The density of states near the Fermi level and mean nearest-neighbour distance of 9 crystals that contain yttrium were determined by r2SCAN calculations in the unnamed plane-wave code and are presented below.

\begin{tabular}{lrr}
\hline
crystal & DOS within 0.2 eV of the Fermi level (states/eV per atom) & mean nearest-neighbour distance (Å) \\
\hline
YSi2 (R-3m) & 0.42 & 2.595 \\
YCdGe (P6\_3/mmc) & 0.46 & 2.826 \\
YAs (rock salt) & 0.08 & 2.912 \\
YPt2 (cubic Laves) & 0.52 & 2.859 \\
YAlPt2P (P4/nmm) & 0.57 & 2.578 \\
YTe (WC type) & 1.33 & 3.119 \\
YNi2P2 (I4/mmm) & 0.29 & 2.401 \\
YSn3 (Cu3Au type) & 0.52 & 3.320 \\
YAgSn (P6\_3mc) & 0.13 & 2.888 \\
\hline
\end{tabular}

A comparison of the mean nearest-neighbour distance with the density of states near the Fermi level yields no discernible pattern across this set. The mean nearest-neighbour distance ranges from 2.401 Å for YNi2P2 to 3.320 Å for YSn3.